Crystals of three elements, computed density and volume per atom

Calculated values of density and volume per atom for 11 crystals of three elements follow. Method: PBE. Program: the unnamed code. The column of mean atomic mass comes from the chemical formula alone. With PBE, expect slightly larger volumes than measured and correspondingly slightly lower densities.

| crystal | structure | mean atomic mass (u) | density (g/cm³) | volume per atom (Å³) |
|---|---|---|---|---|
| Al2GaAs3 | I-4m2 | 58.1 | 4.09 | 23.6 |
| K2HfSe3 | P4/mmm | 82.3 | 4.67 | 29.2 |
| Ga2InN3 | P6/mmm | 49.4 | 4.32 | 19.0 |
| HfBBr4 | P4/mmm | 84.8 | 5.58 | 25.2 |
| Ca3Zr2N | P4/mmm | 52.8 | 2.79 | 31.4 |
| BaTiO3 | P1 | 46.6 | 5.79 | 13.4 |
| Hf6Al2O15 | Cmm2 | 59.3 | 8.46 | 11.7 |
| Mn2Al2Cu | P4mm | 45.5 | 4.84 | 15.6 |
| GeSn2O3 | P4mm | 59.7 | 5.62 | 17.6 |
| ZrHf2Ge3 | P4mm | 111.0 | 8.09 | 22.8 |
| GeSn2P2 | I4/mmm | 74.4 | 5.28 | 23.4 |

For Hf6Al2O15 the density is 8.46 g/cm³, the highest density listed. For Ca3Zr2N it is 2.79 g/cm³, the lowest density listed. A higher density mostly goes with a smaller volume per atom in this table. One case against the trend: for HfBBr4 the density is 5.58 g/cm³ and the volume per atom is 25.2 Å³, for Ga2InN3 the density is 4.32 g/cm³ and the volume per atom is 19.0 Å³. The higher density here comes with the larger volume per atom. Why HfBBr4 is denser than Ga2InN3 despite more volume per atom: its atoms are heavier on average (84.8 u against 49.4 u). The 4 crystals that contain hafnium have a mean density of 6.70 g/cm³, the others one of 4.68 g/cm³.